The table below lists the band gap, ionisation energy and electron affinity of 7 films with (010) faces that contain oxygen. All values were calculated with PBE in VASP. A different method, r2SCAN, was used earlier to relax the crystal structures.

| crystal | crystal structure | film | band gap (eV) | ionisation energy (eV) | electron affinity (eV) |
|---|---|---|---|---|---|
| Y2Si2O7(010) | P2_1/c | 16.2 Å | 4.2 | 6.41 | 2.167 |
| ZrHfO4(010) | Pmmn | 7.1 Å | 3.5 | 5.84 | 2.288 |
| Li3Al2GaO6(010) | C2/m | 4.3 Å | 2.5 | 5.39 | 2.936 |
| Nb2O5(010) | Pmmn | 6.4 Å | 1.9 | 5.79 | 3.868 |
| NaNO2(010) | Imm2 | 8.1 Å | 1.8 | 6.23 | 4.444 |
| Ta2O5(010) | Pmmn | 13.0 Å | 1.1 | 5.57 | 4.510 |
| NbVO5(010) | Cm | 9.2 Å | 1.7 | 6.68 | 4.988 |

The band gap and the electron affinity tend to move in opposite directions: where the band gap is larger, the electron affinity is mostly smaller. The trend is not followed by NbVO5(010) and Ta2O5(010). The band gap of NbVO5(010) is larger (1.7 eV, against 1.1 eV for Ta2O5(010)), while the electron affinity of NbVO5(010), at 4.988 eV, is larger than the 4.510 eV of Ta2O5(010). The electron affinity runs from 2.167 eV for Y2Si2O7(010) up to 4.988 eV for NbVO5(010).